Maximum atomic spin moments of crystals that contain manganese

The maximum atomic spin moments of 16 crystals that contain manganese were computed at the optB88-vdW level with VASP. The table below collects the results. These calculations started from structures that had already been relaxed with PBE. The mean atomic mass followed from the formula and was not part of the calculated results.

\begin{tabular}{lrrr}
\hline
crystal & structure & max. spin moment of an atom (μB) & mean atomic mass (u) \\
\hline
MnCoNi5Pt & Pmmm & 3.27 & 75.30 \\
Mn2Fe4CoPt & P4/mmm & 2.46 & 73.41 \\
Mn3Fe4Pt & P4/mmm & 2.10 & 72.91 \\
Mn3Pd3AsP2 & P-62m & 3.56 & 68.99 \\
Cs2MnFeS4 & Imm2 & 2.22 & 63.11 \\
MnNiGe & Pnma & 2.97 & 62.09 \\
Mn6GaAuC2 & P4/mmm & 2.94 & 62.03 \\
MnZn & CsCl type & 3.27 & 60.16 \\
MnAl4Au & I422 & 2.01 & 59.97 \\
Mn3SnN & R-3m & 2.48 & 59.51 \\
MnCoNi2 & F-43m & 3.12 & 57.81 \\
MnFe2Co & Imm2 & 2.28 & 56.39 \\
Mn3Ni3AsP2 & P-62m & 2.54 & 53.08 \\
Mn6AlGaC2 & Fm-3m & 1.32 & 45.04 \\
Mn2NiO3 & P-3m1 & 4.22 & 36.09 \\
Li4MnCo3O8 & R-3m & 2.12 & 24.22 \\
\hline
\end{tabular}

No clear relation between maximum atomic spin moment and mean atomic mass was seen in this table.